Here are lattice parameter c and volume per atom for 6 crystals of space group I-42m. None of these are measured. They were calculated with PBEsol in the unnamed plane-wave code.

| crystal | c (Å) | volume per atom (Å³) |
|---|---|---|
| Hf3SnO8 | 10.4359 | 11.12 |
| Zr3SnO8 | 10.4679 | 11.25 |
| HfSn3O8 | 10.6917 | 11.34 |
| ZrSn3O8 | 10.7256 | 11.40 |
| Cu2ZnSnS4 | 10.7564 | 19.40 |
| ZnAg2SnS4 | 11.8794 | 22.25 |

The largest lattice parameter c in the table belongs to ZnAg2SnS4. The smallest belongs to Hf3SnO8. The order by lattice parameter c and the order by volume per atom are identical here. The lattice parameter c of ZrSn3O8 is 10.7256 Å. For Cu2ZnSnS4, it is 10.7564 Å, nearly the same. But the volume per atom values are 11.40 Å³ and 19.40 Å³.